For 9 crystals of space group P4/mmm I computed density, mean nearest-neighbour distance and maximum zone-centre phonon frequency without LO shift at the LDA level in GPAW. The table gives the values. The mean atomic mass is given by the formula and was not part of the calculations. I keep in mind that LDA usually gives slightly too small volumes and therefore slightly too high densities. These calculations do not show whether all of these crystals can be made, and some of them exist only on paper.

| crystal | mean atomic mass (u) | density (g/cm³) | mean nearest-neighbour distance (Å) | max. phonon at Γ, no LO shift (cm⁻¹) |
|---|---|---|---|---|
| CsPbBr2Cl | 107.1 | 4.82 | 3.058 | 149 |
| Ta3Nb | 158.9 | 15.38 | 2.815 | 197 |
| MnNiAg2 | 82.3 | 9.83 | 2.629 | 222 |
| RbZn4As3 | 71.5 | 5.72 | 2.606 | 233 |
| NbW3 | 161.1 | 17.05 | 2.732 | 264 |
| ZnNi | 62.0 | 9.35 | 2.448 | 278 |
| NbAlCo2 | 59.4 | 8.14 | 2.475 | 358 |
| ScTaPb2O6 | 73.6 | 9.50 | 2.115 | 780 |
| Ca2TaAlO6 | 38.4 | 5.69 | 2.014 | 844 |

Of all the crystals, CsPbBr2Cl has the largest mean nearest-neighbour distance, at 3.058 Å, and Ca2TaAlO6 has the smallest, at 2.014 Å. As a rule, the mean nearest-neighbour distance is smaller where the maximum zone-centre phonon frequency without LO shift is higher, though not in every case. An exception is NbW3: its maximum zone-centre phonon frequency without LO shift (264 cm⁻¹) is higher than that of MnNiAg2 (222 cm⁻¹), yet its mean nearest-neighbour distance (2.732 Å) is larger than that of MnNiAg2 (2.629 Å).